## Crystals that contain aluminium: minimum direct gaps

This table holds calculated minimum direct gaps for 7 crystals that contain aluminium. The method was SCAN, run in VASP. The calculations used structures already relaxed with a different method, r2SCAN. Unlike the other values, the mean atomic mass is simply worked out from the formula.

```
crystal       structure  minimum direct gap (eV)  mean atomic mass (u)
AlIn3As4             Cm                      0.4                 83.89
Al2GaInSbAs3         P1                      0.6                 73.13
AlIn3P4              Cm                      1.6                 61.92
AlGa2As2N         I-4m2                      0.2                 55.05
AlIn3N4              Cm                      0.7                 53.43
ScAl2GaN4          P2/m                      2.3                 28.08
ScAlO3              R3c                      5.4                 23.99
```

On the whole, a crystal with a higher mean atomic mass has a smaller minimum direct gap. This is a tendency, not a law. Al2GaInSbAs3 is an exception. Its mean atomic mass is higher than that of AlGa2As2N (73.13 u against 55.05 u). Yet its minimum direct gap is larger: 0.6 eV against 0.2 eV.